Calculations with PBE in VASP were carried out for 13 films with (11-20) faces. The resulting electron affinity, mean nearest-neighbour distance, minimum direct gap and ionisation energy are summarized in the table.

| crystal | crystal structure | film | electron affinity (eV) | mean nearest-neighbour distance (Å) | minimum direct gap (eV) | ionisation energy (eV) |
|---|---|---|---|---|---|---|
| GaCuSeS(11-20) | P3m1 | 7.9 Å | 4.5 | 2.3333 | 0.50 | 5.034 |
| InAlN2(11-20) | P3m1 | 10.0 Å | 4.3 | 1.9335 | 0.96 | 5.268 |
| Al5Ga5Sb4As6(11-20) | – | 10 Å, Sb at the surface | 4.2 | 2.4918 | 0.58 | 4.601 |
| InAuTe2(11-20) | P3m1 | 9.3 Å | 4.1 | 2.7496 | 1.04 | 5.058 |
| In5As3P2(11-20) | R3m | 8.6 Å | 4.1 | 2.5986 | 0.95 | 5.029 |
| CdSnBiP(11-20) | R3m | 4.5 Å | 4.1 | 2.5837 | 0.87 | 4.837 |
| MgCd3Te2Se2(11-20) | P3m1 | 11.3 Å | 4.0 | 2.6824 | 1.39 | 5.439 |
| AlGaPN(11-20) | P3m1 | 7.0 Å | 3.8 | 1.9949 | 1.46 | 5.246 |
| ZnCd2Te3(11-20) | P3m1 | 6.9 Å | 3.8 | 2.7298 | 1.53 | 5.294 |
| Al2Ga2InAs5(11-20) | R3m | 4.1 Å | 3.6 | 2.4477 | 1.84 | 5.353 |
| AlIn4As4P(11-20) | R3m | 4.3 Å | 3.6 | 2.5364 | 1.73 | 5.275 |
| MgCdTe2(11-20) | R3m | 4.6 Å | 3.3 | 2.7595 | 2.35 | 5.683 |
| KBrO3(11-20) | R3m | 6.0 Å | 2.1 | 1.8986 | 4.68 | 6.767 |

The ionisation energy is highest for KBrO3(11-20) (6.767 eV) and lowest for Al5Ga5Sb4As6(11-20) (4.601 eV). Crystals with a higher ionisation energy tend to have a larger minimum direct gap as well. Counter to the trend, MgCd3Te2Se2(11-20) shows a minimum direct gap of 1.39 eV, which is smaller than the 1.73 eV found for AlIn4As4P(11-20), even though MgCd3Te2Se2(11-20) has the higher ionisation energy (5.439 eV against 5.275 eV).